Listed here are 8 single layers with their minimum direct gap and electron affinity, all calculated at the r2SCAN level using VASP. The crystal structures had been relaxed beforehand with PBEsol.

<table>
<tr><th>crystal</th><th>minimum direct gap (eV)</th><th>electron affinity (eV)</th></tr>
<tr><td>GeSn3Se7S</td><td>0.8</td><td>5.420</td></tr>
<tr><td>Bi4Te3S3</td><td>1.0</td><td>4.943</td></tr>
<tr><td>ZrPtSe4</td><td>0.8</td><td>4.927</td></tr>
<tr><td>Sb4Te3S3</td><td>0.3</td><td>4.831</td></tr>
<tr><td>As4Te3S3</td><td>0.6</td><td>4.647</td></tr>
<tr><td>SnBr2</td><td>3.0</td><td>4.062</td></tr>
<tr><td>As2Se3</td><td>1.8</td><td>3.933</td></tr>
<tr><td>GeTe</td><td>0.8</td><td>3.415</td></tr>
</table>

The largest minimum direct gap belongs to SnBr2 (3.0 eV), the smallest minimum direct gap to Sb4Te3S3 (0.3 eV). The values give no clear sign that minimum direct gap and electron affinity are connected in this set. The mean minimum direct gap is 0.7 eV for the 4 crystals that contain sulfur and 1.6 eV for the others.